**Comparison of degree of spin polarisation near the Fermi level, maximum atomic spin moment and density of states near the Fermi level across crystals of three elements**

The table below lists the degree of spin polarisation near the Fermi level, maximum atomic spin moment and density of states near the Fermi level of 15 crystals of three elements, as calculated with optB86b-vdW in VASP 6.6.1. Prior to these calculations, each crystal structure was relaxed with PBE. The mean atomic mass is not a result of the calculations but follows directly from the chemical formula.

```
crystal   structure  degree of spin polarisation (%)  max. spin moment of an atom (μB)  DOS within 0.2 eV of the Fermi level (states/eV per atom)  mean atomic mass (u)
Ni2CuIr        Pmmm                                3                               0.1                                                        1.5                 93.29
CoNi3B2        Fmm2                               15                               0.6                                                        0.7                 42.77
Co4GeSn       P-6m2                               49                               0.8                                                        1.4                 71.18
CoPd3B2        Fmm2                               31                               1.1                                                        0.6                 66.64
Mn3CoB2        Fmm2                               51                               1.2                                                        1.1                 40.89
Co4PtGe       P-6m2                               57                               1.6                                                        1.3                 83.91
Co2Pt3Rh     P4/mmm                               17                               1.9                                                        1.4                134.34
NbMnP2        P-3m1                               11                               2.0                                                        0.6                 52.45
FeBC         P6_3mc                               27                               2.5                                                        0.5                 26.22
MnCoGe     P6_3/mmc                               11                               2.6                                                        0.8                 62.17
FeNi2Pt        C2/m                               72                               2.8                                                        1.3                 92.08
FeNi2Pt        Pmm2                               59                               3.0                                                        0.9                 92.08
MnNi2Pt        C2/m                               46                               3.4                                                        1.2                 91.85
MnInNi2     Heusler                               34                               3.5                                                        0.7                 71.79
Mn3TeS2        P3m1                               51                               4.3                                                        0.5                 59.42
```

A similar mean atomic mass does not guarantee a similar density of states near the Fermi level. For Co4GeSn and MnInNi2, the mean atomic mass is 71.18 u and 71.79 u, but the density of states near the Fermi level is 1.4 states/eV per atom and 0.7 states/eV per atom. If the crystals are compared pairwise, the one with the higher mean atomic mass mostly also has the higher density of states near the Fermi level. If CoPd3B2 is compared with Mn3CoB2, the tendency is seen to be reversed. The mean atomic mass of CoPd3B2 (66.64 u) is higher than that of Mn3CoB2 (40.89 u), whereas its density of states near the Fermi level (0.6 states/eV per atom) is lower than that of Mn3CoB2 (1.1 states/eV per atom). The 5 crystals that contain platinum have a mean density of states near the Fermi level of 1.2 states/eV per atom, whereas the mean for the others is 0.8 states/eV per atom.